## Table of minimum optical phonon frequency, formation energy and density for crystals that contain indium

Using MACE-MPA-0 as implemented in MACE, the minimum optical phonon frequency, formation energy and density of 9 crystals that contain indium were calculated. The results are shown below.

```
crystal,structure,min. optical phonon at Γ (cm⁻¹),formation energy (eV/atom),density (g/cm³)
InAu4P,F-43m,-109.1,0.2490,12.830
InCo2,C2/m,67.0,0.2124,9.038
In2AsN,P-4m2,68.3,0.0564,6.059
InCu3S3,R-3,68.3,-0.2504,5.254
Ga4InP5,I-4,90.8,-0.3797,4.139
YAlIn2N4,Pmm2,-327.8,-0.4864,6.660
InCuO,P-42m,-26.2,-0.5277,6.015
Al3Ga3In2N8,Pm,83.9,-0.6796,5.343
Zn2InPO2,I4/mmm,-47.7,-0.7927,5.697
```

As a rule, though with some exceptions, the crystals with the higher minimum optical phonon frequencies have the lower densities. For InCo2 (minimum optical phonon frequency 67.0 cm⁻¹, density 9.038 g/cm³) and Zn2InPO2 (minimum optical phonon frequency -47.7 cm⁻¹, density 5.697 g/cm³), the tendency fails: the higher minimum optical phonon frequency belongs to InCo2, yet its density is higher. InCo2 and InCu3S3 have nearly the same minimum optical phonon frequency, 67.0 cm⁻¹ and 68.3 cm⁻¹, but clearly different densities, 9.038 g/cm³ and 5.254 g/cm³. Negative entries in the phonon table are used to denote imaginary frequencies. Where such a frequency appears, the structure is not stable as given.